### Maximum shift of a host atom and maximum atomic spin moment across a set of point defects in crystals that contain oxygen

For 8 point defects in crystals that contain oxygen I calculated the maximum shift of a host atom and maximum atomic spin moment with rVV10, using the unnamed code. The results are in the table.

\begin{tabular}{lrrrr}
\hline
crystal & crystal structure & defect & max. shift of a host atom (Å) & max. spin moment of an atom (μB) \\
\hline
CrO3 & Ama2 & O vacancy (site 1 of 3), cell of 31 atoms & 1.2 & 0.686 \\
MgO & rock salt & Mg vacancy, cell of 53 atoms & 0.1 & 0.170 \\
GeSnO4 & P-3m1 & Ge vacancy, cell of 23 atoms & 0.2 & 0.456 \\
SnO & Pmn2\_1 & H interstitial, +2.4\% biaxial strain in the (010) plane, cell of 33 atoms & 1.1 & 0.059 \\
Cu2SO4 & Fddd & S-on-Cu antisite, cell of 28 atoms & 1.0 & 0.326 \\
VClO & Pmmn & V vacancy, +1.5\% biaxial strain in the (001) plane, cell of 23 atoms & 0.2 & 1.241 \\
Bi2SeO5 & Aem2 & Bi vacancy (site 2 of 3), cell of 31 atoms & 0.8 & 0.527 \\
MgH2O2 & P-3m1 & H vacancy, cell of 44 atoms & 0.3 & 0.704 \\
\hline
\end{tabular}

The maximum shift of a host atom did not follow the maximum atomic spin moment in any clear way here. In terms of maximum atomic spin moment, the V vacancy in VClO was at the top with 1.241 μB and the H interstitial in SnO at the bottom with 0.059 μB.